Young's modulus, formation energy, Poisson's ratio and density of crystals of space group Pm

Using MACE, the Young's modulus, formation energy, Poisson's ratio and density were calculated at the MACE-MPA-0+D3(BJ) level for 9 crystals of space group Pm, and the values are summarised in the following table.

| crystal | Young's modulus (GPa) | formation energy (eV/atom) | Poisson's ratio | density (g/cm³) |
|---|---|---|---|---|
| Mo4Te6SeS | 60 | −0.3852 | 0.276 | 7.518 |
| Sc2AlGaIn2N6 | 291 | −0.8768 | 0.273 | 6.355 |
| In4Te3S | 23 | −0.3265 | 0.276 | 5.436 |
| PtSn3Se3S5 | 59 | −0.4625 | 0.258 | 5.836 |
| Al6Ga2Te3Se5 | 44 | −0.5051 | 0.257 | 4.213 |
| Al3GaIn4Se4S4 | 45 | −0.6287 | 0.248 | 4.254 |
| Zn4CdHgS6 | 62 | −0.7096 | 0.352 | 4.963 |
| Zr3HfO8 | 206 | −3.6227 | 0.289 | 6.640 |
| Bi2Sb2TeSe2S3 | 43 | −0.3650 | 0.304 | 6.421 |

Of the crystals considered, Sc2AlGaIn2N6 has the highest Young's modulus, at 291 GPa, whereas In4Te3S, at 23 GPa, has the lowest. Crystals with a higher Young's modulus generally have a lower formation energy. This tendency is not without exceptions. Mo4Te6SeS has a higher Young's modulus than Al6Ga2Te3Se5 (60 GPa against 44 GPa), yet its formation energy is higher (−0.3852 eV/atom against −0.5051 eV/atom). The mean Young's modulus is 49 GPa for the 6 crystals that contain sulfur and 180 GPa for those that do not.